In this example, VASP and OFR2 were used to calculate the volume per atom and density for 18 crystals with the rock-salt structure, and the results are collected in the table below. Keep in mind that the mean atomic mass needs no calculation of this kind, since the formula already fixes it.

```
crystal,mean atomic mass (u),volume per atom (Å³),density (g/cm³)
BiTe,168.29,32.7,8.534
InSb,118.29,27.4,7.159
AlSb,74.37,23.1,5.339
HgSe,139.78,23.1,10.059
GaSb,95.74,23.0,6.914
InAs,94.87,22.5,6.987
CdSe,95.69,22.4,7.083
HgS,116.33,20.7,9.340
MgSe,51.64,19.9,4.305
BeTe,68.31,19.0,5.971
GaAs,72.32,18.6,6.472
AlAs,50.95,18.1,4.677
SrO,51.81,16.9,5.076
GaP,50.35,16.6,5.038
CaO,28.04,13.6,3.423
ScN,29.48,11.3,4.338
TaN,97.48,10.6,15.265
GaN,41.87,9.4,7.388
```

One trend stands out: when the mean atomic mass is higher, the volume per atom is in most cases larger too. Looking closely, TaN and MgSe do not fit the pattern. The mean atomic mass is 97.48 u for TaN and 51.64 u for MgSe, while the volume per atom is 10.6 Å³ for TaN and 19.9 Å³ for MgSe, so the volume per atom of TaN is smaller.